### Crystals that contain ruthenium: net spin moment per atom, density of states near the Fermi level and mean nearest-neighbour distance

For this table I ran VASP with r2SCAN on 11 crystals that contain ruthenium and took their net spin moment per atom, density of states near the Fermi level and mean nearest-neighbour distance from the output.

| crystal | structure | net moment per atom (μB) | DOS within 0.2 eV of the Fermi level (states/eV per atom) | mean nearest-neighbour distance (Å) |
|---|---|---|---|---|
| MnRu2Sn | Heusler | 0.80 | 0.79 | 2.69 |
| V2MnRuO6 | R3 | 0.70 | 0.47 | 1.96 |
| Al2FeRuO6 | C2/m | 0.66 | 0.35 | 1.88 |
| LiLaRu2O6 | Imm2 | 0.40 | 0.33 | 2.03 |
| NaLaRu2O6 | Imm2 | 0.40 | 0.29 | 2.06 |
| RuBiO3 | cubic perovskite | 0.22 | 0.58 | 2.14 |
| Hf2Ru3N5 | I4/mmm | 0.22 | 0.41 | 2.14 |
| Ba2RuSnO6 | P4/mmm | 0.21 | 0.19 | 2.20 |
| Sr2RuSnO6 | P4/mmm | 0.20 | 0.19 | 2.16 |
| Sr2NbRuO6 | P4/mmm | 0.12 | 0.18 | 2.12 |
| Sr2NbRuO6 | I4/m | 0.10 | 0.30 | 2.12 |

There is a loose tendency for crystals with a higher density of states near the Fermi level to have a larger net spin moment per atom too. I'd point out RuBiO3 and Al2FeRuO6 as a counterexample. RuBiO3 has a density of states near the Fermi level of 0.58 states/eV per atom and Al2FeRuO6 one of 0.35 states/eV per atom, while their net spin moments per atom are 0.22 μB and 0.66 μB, so the net spin moment per atom of RuBiO3 is smaller.